We now look at 8 point defects in crystals that contain nitrogen. Their maximum gap near the Fermi level and distance to the site's neighbours, as given below, come from PBE+D3(BJ) calculations carried out in CP2K.

| crystal | crystal structure | defect | max. gap near the Fermi level (eV) | mean distance to neighbours (Å) |
|---|---|---|---|---|
| AlBN2 | P3m1 | 25% C, −1% biaxial strain in the (0001) plane | 1.84 | 1.811 |
| SiGeN2O | Cm | S-doped, cell of 30 atoms | 2.27 | 2.273 |
| NaNO3 | R-3c | 25% Ge | 2.27 | 1.715 |
| Si2Ge3SnN8 | Pm | 11.1% Al | 2.28 | 1.888 |
| Al3GaIn2N6 | P31m | Si-doped, cell of 36 atoms | 1.34 | 1.820 |
| Sr2NCl | R-3m | 25% O | 1.86 | 2.636 |
| Ge3N4 | I-43d | C-doped, cell of 28 atoms | 1.05 | 1.910 |
| Si3N4 | P6_3/m | S-doped, cell of 42 atoms | 3.58 | 2.121 |

Sr2NCl with 25% O has the largest distance to the site's neighbours of the table, 2.636 Å. At the other end is NaNO3 with 25% Ge, with 1.715 Å. For this set of crystals, the maximum gap near the Fermi level and the distance to the site's neighbours vary without any clear link between them. AlBN2 with 25% C and Sr2NCl with 25% O have nearly the same maximum gap near the Fermi level (1.84 eV and 1.86 eV), yet their values of distance to the site's neighbours differ clearly: 1.811 Å against 2.636 Å.